# Calculated density of states near the Fermi level and outward shift of the neighbours of point defects in crystals that contain molybdenum

So far, 13 point defects in crystals that contain molybdenum have been calculated with r2SCAN in the unnamed code, and their density of states near the Fermi level and outward shift of the neighbours are listed in the table.

```
crystal     crystal structure                                                            defect  DOS within 0.4 eV of the Fermi level (states/eV per atom)  mean outward shift of neighbours (Å)
OsMo3                   Pm-3n                                      Mo vacancy, cell of 31 atoms                                                      0.888                                 -0.05
TiMo                     Cmmm                                      Ti vacancy, cell of 31 atoms                                                      1.028                                 -0.04
Mo                        bcc                                      Mo vacancy, cell of 53 atoms                                                      0.591                                 -0.02
WMoB                     P3m1                                W-on-Mo antisite, cell of 27 atoms                                                      0.372                                  0.00
MoN                    P6_3mc                        Mo vacancy (site 2 of 2), cell of 47 atoms                                                      0.397                                  0.00
AgMo3                    P2/m                Ag-on-Mo antisite (14-fold site), cell of 24 atoms                                                      0.707                                  0.01
W2MoSi5Ge                  Cm  Ge-on-Si antisite (next to 1 Mo, 5 Si and 4 W), cell of 27 atoms                                                      0.113                                  0.02
W3Mo2N5                    Cm                        Mo vacancy (site 1 of 2), cell of 29 atoms                                                      0.435                                  0.03
Re3MoTe4S4                R3m                Mo-on-Te antisite (next to 3 Re), cell of 48 atoms                                                      0.262                                  0.03
ZrHf3WMoN6                 R3                                      Mo vacancy, cell of 47 atoms                                                      0.309                                  0.10
Ti3Mo3P4C2              P-3m1                                 P-on-C antisite, cell of 48 atoms                                                      0.413                                  0.14
AlMoB                    Cmcm                                Al-on-B antisite, cell of 30 atoms                                                      0.200                                  0.16
HfMoSi2C4                P3m1                        Si vacancy (site 1 of 2), cell of 31 atoms                                                      0.318                                  0.32
```

As a rule, a higher density of states near the Fermi level goes along with a smaller outward shift of the neighbours in this table. For the P-on-C antisite in Ti3Mo3P4C2 and the Ge-on-Si antisite in W2MoSi5Ge, things go the other way: the P-on-C antisite in Ti3Mo3P4C2 leads in density of states near the Fermi level with 0.413 states/eV per atom against 0.113 states/eV per atom, but its outward shift of the neighbours is larger, at 0.14 Å compared with 0.02 Å. At 1.028 states/eV per atom, the density of states near the Fermi level of the Ti vacancy in TiMo is the highest in the set, while the Ge-on-Si antisite in W2MoSi5Ge comes lowest with 0.113 states/eV per atom.